The table lists band gaps for 13 crystals that contain nitrogen, calculated with RPBE in GPAW. Structures: relaxed with PBEsol prior to the calculations reported here. The mean atomic mass derives from the composition alone and was not part of the calculations.

```
crystal	structure	band gap (eV)	mean atomic mass (u)
AlGa2N3	P3m1	2.526	34.74
Ge2N2O	Cmc2_1	2.963	37.85
Al2GaB2N5	Cm	3.088	21.53
AlGa3In2N6	P31m	1.364	45.82
HfMo2N3	P-6m2	0.000	68.74
YAlN2	I4_1/amd	1.208	35.98
Ga2InN3	P3m1	0.533	49.38
AlN	P6_3/mmc	3.454	20.49
Ta2NbN3	P3	0.000	82.80
Ge2SiN4	Imma	2.516	32.77
AlBN2	P3m1	4.195	16.45
Sr2TiBr2N2	I4/mmm	0.211	58.70
Sc2InN3	C2/m	1.466	41.13
```

A higher mean atomic mass mostly goes with a smaller band gap in this set. The tendency does not hold in every case. Compare Ge2N2O and Ge2SiN4: the former has the higher mean atomic mass (37.85 u against 32.77 u), but its band gap is larger (2.963 eV against 2.516 eV). Averaged over the 6 crystals that contain aluminium, the band gap is 2.639 eV. Over the others it is 1.098 eV.